Table of Debye temperature, volume per atom and bulk modulus for crystals that contain zirconium

Calculated values only: Debye temperature, volume per atom and bulk modulus of 12 crystals that contain zirconium, obtained with the chgnet package at the CHGNet 0.3.0 level. Unlike the other columns, the mean atomic mass needs no calculation, only the formula.

\begin{tabular}{lrrrrr}
\hline
crystal & structure & elastic Debye temperature (K) & mean atomic mass (u) & volume per atom (Å³) & bulk modulus (GPa) \\
\hline
MgZr3 & Cu3Au type & 142.1 & 74 & 22.56 & 76.4 \\
ZrZn & CsCl type & 145.7 & 78 & 18.57 & 80.5 \\
ZrFe2PbO6 & R3 & 323.3 & 51 & 12.61 & 108.7 \\
ZrSO & P2\_13 & 232.7 & 46 & 16.05 & 111.6 \\
ZrTiCoNiO6 & R3 & 409.5 & 35 & 11.14 & 117.0 \\
ZrHfNbMoO8 & P2 & 282.1 & 49 & 14.21 & 134.1 \\
ZrV & CsCl type & 251.1 & 71 & 18.42 & 140.8 \\
SrZrO3 & cubic perovskite & 475.8 & 45 & 14.80 & 149.0 \\
Zr3WO8 & P1 & 382.4 & 49 & 12.27 & 164.9 \\
ZrTi2NbO8 & C2/m & 514.4 & 34 & 11.78 & 168.7 \\
ZrN & rock salt & 379.4 & 53 & 12.28 & 220.0 \\
ZrHfGeO6 & P3m1 & 452.0 & 49 & 10.60 & 243.2 \\
\hline
\end{tabular}

Of all entries, ZrTi2NbO8 has the highest Debye temperature (514.4 K) and MgZr3 the lowest (142.1 K). Crystals with a higher Debye temperature mostly have a smaller volume per atom, though not in every case.

Not every pair fits. SrZrO3 has 475.8 K for the Debye temperature and Zr3WO8 has 382.4 K, but the volume per atom of SrZrO3 (14.80 Å³) is larger than that of Zr3WO8 (12.27 Å³). Mean Debye temperature: 384.0 K for the 8 crystals that contain oxygen, 229.6 K for all others.